The following table gives gap between filled and empty levels and outward shift of the neighbours for 11 selenium vacancies in crystals that contain selenium. Each value is a calculated one. The method is LDA, and the program is VASP 6.6.1.

```
crystal,crystal structure,defect,gap between filled and empty levels (eV),mean outward shift of neighbours (Å)
Mg4Se3S,R3m,"Se vacancy (site 2 of 3), cell of 31 atoms",1.426,-0.2
CdHgSeS,R3m,"Se vacancy, cell of 27 atoms",0.985,-0.4
MgHgSe2,P3m1,"Se vacancy (next to 3 Hg and 1 Mg), cell of 35 atoms",0.884,-0.2
Bi3SbSe6,–,"Se vacancy (site 2 of 6), sheet, cell of 19 atoms",0.428,-0.1
SrSe2,I4/mcm,"Se vacancy, cell of 23 atoms",0.427,-1.2
TlBiTeSe,R3m,"Se vacancy, cell of 27 atoms",0.233,-0.1
W2Se3S,P3m1,"Se vacancy (site 3 of 3), cell of 23 atoms",0.214,-0.1
ScBiTeSeS,–,"Se vacancy (next to 2 Bi and 1 Sc), sheet, cell of 19 atoms",0.117,0.0
Se,P3_121,"Se vacancy, cell of 26 atoms",0.000,-0.1
Pb4Te3Se,R-3m,"Se vacancy, cell of 31 atoms",0.000,-0.1
GeSeS,–,"Se vacancy, sheet, cell of 35 atoms",0.000,0.3
```

In most cases, a larger gap between filled and empty levels comes with a smaller outward shift of the neighbours. The Se vacancy in Mg4Se3S and the Se vacancy in SrSe2 go against this trend. The Se vacancy in Mg4Se3S has the larger gap between filled and empty levels of the two, 1.426 eV against 0.427 eV. Yet its outward shift of the neighbours is larger: −0.2 Å against −1.2 Å. The gap between filled and empty levels of the Se vacancy in Bi3SbSe6 (0.428 eV) is close to that of the Se vacancy in SrSe2 (0.427 eV). The outward shift of the neighbours is not. It is −0.1 Å for the Se vacancy in Bi3SbSe6 and −1.2 Å for the Se vacancy in SrSe2. We can split the table in two. The 3 crystals that contain tellurium average 0.117 eV in gap between filled and empty levels. The others average 0.545 eV.